This table contains calculated values of work function and mean nearest-neighbour distance for 8 sheets that contain molybdenum. The calculations used r2SCAN and were carried out in GPAW 26.7.0.

| crystal | work function (eV) | mean nearest-neighbour distance (Å) |
|---|---|---|
| VMoS4 | 6.117 | 2.366 |
| HfMo2S6 | 5.671 | 2.451 |
| NbMoS4 | 6.204 | 2.425 |
| TaMoSe4 | 5.611 | 2.556 |
| ReMoSe4 | 4.415 | 2.506 |
| TaMoS4 | 6.133 | 2.430 |
| NbMoTe4 | 5.060 | 2.768 |
| MoSnSe2S2 | 5.672 | 2.486 |

A larger work function is mostly accompanied by a smaller mean nearest-neighbour distance. The tendency does not hold for NbMoS4 compared with VMoS4. Although the work function of NbMoS4 is larger (6.204 eV against 6.117 eV), its mean nearest-neighbour distance, 2.425 Å, is larger than the 2.366 Å of VMoS4. Mean nearest-neighbour distance ranges from 2.366 Å for VMoS4 to 2.768 Å for NbMoTe4.